### Calculated formation energies for crystals of space group Pm

The rows hold 13 crystals of space group Pm. Their formation energies are calculated values, obtained with r2SCAN in GPAW. The mean atomic masses need no calculation. The formulas fix them.

| crystal | mean atomic mass (u) | formation energy (eV/atom) |
|---|---|---|
| GeC | 42.3 | 0.775 |
| NbMo3C2N2 | 54.1 | −0.415 |
| Zr3TiSi4 | 54.2 | −0.920 |
| CoNi7Si4Ge4 | 54.5 | −0.352 |
| Ti2PdIrSi4 | 63.3 | −0.505 |
| Co3NiGe2 | 63.5 | −0.074 |
| AlGa7As8 | 69.7 | −0.469 |
| Zr2HfMoSi4 | 71.2 | −0.719 |
| Ga7SbAs8 | 75.6 | −0.293 |
| Ni2CuAg3Sn2 | 92.7 | 0.100 |
| Ta8CN7 | 97.4 | −0.857 |
| In3Tl5C6 | 102.7 | 1.257 |
| In3Ge2BiTe8 | 122.8 | −0.083 |

Mean atomic mass and formation energy show no clear relation in this table. Averaged over the 4 crystals that contain silicon, the formation energy is −0.624 eV/atom. Over all other crystals it is −0.007 eV/atom. No crystal in the table exceeds In3Tl5C6 in formation energy, at 1.257 eV/atom. None falls below Zr3TiSi4, at −0.920 eV/atom.